For 7 crystals that contain bismuth I computed the formation energy, volume per atom and density with rev-vdW-DF2 in VASP, and the results are collected in the table below. The mean atomic mass column comes straight from the chemical formula rather than from the calculations.

\begin{tabular}{lrrrr}
\hline
crystal & formation energy (eV/atom) & mean atomic mass (u) & volume per atom (Å³) & density (g/cm³) \\
\hline
BiSbS4 (P1) & -0.38 & 76.5 & 23.7 & 5.367 \\
VBiCl (P3m1) & -0.42 & 98.5 & 22.5 & 7.256 \\
BiSb3Se5S (Pm) & -0.31 & 100.1 & 27.1 & 6.134 \\
In2GeBi2Se7 (P-3m1) & -0.40 & 106.1 & 26.5 & 6.644 \\
Bi2Sb2S3 (R-3m) & -0.33 & 108.2 & 27.4 & 6.565 \\
BiSb3Te5Se (Cm) & -0.17 & 129.1 & 32.3 & 6.636 \\
Bi2Sb2Te5S (Cm) & -0.21 & 133.2 & 32.4 & 6.833 \\
\hline
\end{tabular}

Of all the entries, BiSb3Te5Se shows the highest formation energy (-0.17 eV/atom) and VBiCl the lowest (-0.42 eV/atom). Crystals with a larger volume per atom tend to have a higher formation energy as well, though the trend is not strict. This does not hold for In2GeBi2Se7 and BiSbS4: the volume per atom of In2GeBi2Se7 is larger (26.5 Å³ compared with 23.7 Å³), but its formation energy is lower, -0.40 eV/atom against -0.38 eV/atom.

As with any calculation of this kind, it remains open whether all of these crystals can be made, and some of them exist only on paper.